Calculations with optB88-vdW in VASP provide the densities of states near the Fermi level of 12 crystals that contain nitrogen, which are given in the table below. The calculations use structures that had previously been relaxed with PBEsol. The mean atomic mass follows from the formula and is therefore not a calculated result.

```
crystal   structure  DOS within 0.2 eV of the Fermi level (states/eV per atom)  mean atomic mass (u)
Ti4CN2       I4/mmm                                                      0.620                 33.07
V2N           P-31m                                                      0.553                 38.63
Hf4CN2       I4/mmm                                                      0.477                107.71
Nb4CN2       I4/mmm                                                      0.477                 58.81
Pt2IN         P-4m2                                                      0.439                132.77
Ti4CN3         C2/m                                                      0.375                 30.69
HfSi3N4      P4/mmm                                                      0.346                 39.85
Ca3AlN3      P4/mmm                                                      0.339                 27.03
Ta2W3CN4       Amm2                                                      0.332                 98.15
Hf2NbN3       P-3m1                                                      0.320                 81.98
NbN        wurtzite                                                      0.294                 53.46
NbN         WC type                                                      0.114                 53.46
```

The density of states near the Fermi level does not follow the mean atomic mass in any evident way here. The highest density of states near the Fermi level is found for Ti4CN2 and the lowest for NbN (WC type).